The table lists 14 sheets that contain iodine together with their electron affinity, mean nearest-neighbour distance, ionisation energy and minimum direct gap, as calculated with PBE in CP2K.

| crystal | electron affinity (eV) | mean nearest-neighbour distance (Å) | ionisation energy (eV) | minimum direct gap (eV) |
|---|---|---|---|---|
| InI | 2.78 | 3.2517 | 5.0 | 2.2 |
| CaI2 | 2.89 | 3.1673 | 7.0 | 4.5 |
| LuBiI6 | 3.69 | 3.0214 | 6.6 | 2.9 |
| YBiI6 | 3.72 | 3.0564 | 6.6 | 2.9 |
| LaBiI6 | 3.78 | 3.1422 | 6.7 | 3.0 |
| CdSnI4 | 3.92 | 3.0851 | 5.9 | 2.2 |
| SnPbI4 | 3.92 | 3.2462 | 6.1 | 2.6 |
| TaIBrO | 4.06 | 2.3390 | 5.0 | 1.0 |
| CdGeI4 | 4.09 | 3.0460 | 6.2 | 2.5 |
| NaAlI4 | 4.16 | 2.8429 | 6.0 | 1.9 |
| NbIBrO | 4.45 | 2.2907 | 5.3 | 0.9 |
| NaInI4 | 4.91 | 2.9942 | 6.4 | 1.5 |
| HgGeI4 | 5.05 | 3.0567 | 6.2 | 1.5 |
| NaGaI4 | 5.10 | 2.8757 | 6.2 | 1.1 |

CaI2 comes out on top for minimum direct gap with 4.5 eV, while NbIBrO sits at the bottom with 0.9 eV. As a rough rule here, the larger the minimum direct gap, the smaller the electron affinity. Compare LaBiI6 with InI. The minimum direct gap is larger for LaBiI6 (3.0 eV against 2.2 eV), but the electron affinity of LaBiI6 is larger (3.78 eV against 2.78 eV). Likewise, NaInI4 has a larger minimum direct gap than TaIBrO (1.5 eV and 1.0 eV), while its electron affinity is larger, with 4.91 eV for NaInI4 and 4.06 eV for TaIBrO. Averaged over the 3 crystals that contain bismuth, the minimum direct gap is 2.9 eV. The other crystals average 2.0 eV.